Calculated distance to the site's neighbours and change in volume per atom for point defects in crystals that contain aluminium

This entry collects distance to the site's neighbours and change in volume per atom of 8 point defects in crystals that contain aluminium, each obtained with MACE-MPA-0 in MACE 0.3.16.

```
crystal     crystal structure                                             defect  mean distance to neighbours (Å)  change in volume (%)
AlFeBi2O6                  R3                         Mg-doped, cell of 40 atoms                            2.093                   1.4
ScAlO3                    R3c                                           12.5% Pb                            2.187                   5.1
Al2Ga2InP5               Imm2                                             10% Si                            2.302                  -0.4
AlGa2As3                I-4m2  6.67% Ge, −1.2% biaxial strain in the (001) plane                            2.448                   0.4
AlInAs2                 P-4m2                                             25% Si                            2.550                   0.4
GaAlSb2                  P3m1                                           11.1% Si                            2.629                  -0.4
AlIn4As5                I-4m2                                           12.5% Mg                            2.634                  -0.1
Al3In                  I4/mmm                         Ge-doped, cell of 36 atoms                            2.903                  -1.3
```

Ge-doped Al3In has the largest distance to the site's neighbours in the table (2.903 Å), and Mg-doped AlFeBi2O6 has the smallest distance to the site's neighbours (2.093 Å). Crystals with a larger distance to the site's neighbours mostly have a smaller change in volume per atom, though not without exception. Compare AlInAs2 with 25% Si with Al2Ga2InP5 with 10% Si: the distance to the site's neighbours is 2.550 Å against 2.302 Å, while the change in volume per atom is 0.4 % against -0.4 %, so the change in volume per atom of AlInAs2 with 25% Si is larger despite its larger distance to the site's neighbours. For the 4 crystals that contain indium, the mean distance to the site's neighbours comes to 2.597 Å, while the other crystals give 2.339 Å.